Films with (001) faces that contain silicon: surface energy and density of states near the Fermi level

Here we collect the surface energy and density of states near the Fermi level of 11 films with (001) faces that contain silicon. The values come from calculations with PBEsol, run in VASP.

\begin{tabular}{lrrrr}
\hline
crystal & crystal structure & film & surface energy (J/m²) & DOS within 0.2 eV of the Fermi level (states/eV per atom) \\
\hline
ZrSi(001) & Pnma & 5.3 Å & 2.492 & 1.02 \\
CrMoSi2(001) & P2\_1 & 9.4 Å & 2.498 & 0.78 \\
ReSi(001) & P2\_13 & 4.8 Å & 2.218 & 0.68 \\
CoReSi2(001) & P2\_1 & 14.0 Å & 2.722 & 0.61 \\
Ta2WSi6(001) & C222 & 13.1 Å & 2.483 & 0.60 \\
HfSi(001) & Pnma & 15.6 Å & 2.616 & 0.55 \\
BaPtSi(001) & P2\_13 & 9.9 Å & 1.113 & 0.53 \\
CoNiSi2(001) & P2\_1 & 8.9 Å & 1.547 & 0.49 \\
TiNbSi4(001) & C2/m & 14.3 Å & 1.740 & 0.45 \\
HfTiSi4(001) & C2/m & 6.4 Å & 1.793 & 0.40 \\
NiPdSiGe(001) & P2\_1/m & 18.0 Å & 1.458 & 0.36 \\
\hline
\end{tabular}

In most cases, a higher density of states near the Fermi level comes with a higher surface energy. ZrSi(001) and CoReSi2(001) break the pattern. The density of states near the Fermi level is 1.02 states/eV per atom for ZrSi(001) and 0.61 states/eV per atom for CoReSi2(001). The surface energy is 2.492 J/m² for ZrSi(001) and 2.722 J/m² for CoReSi2(001), so that of ZrSi(001) is lower.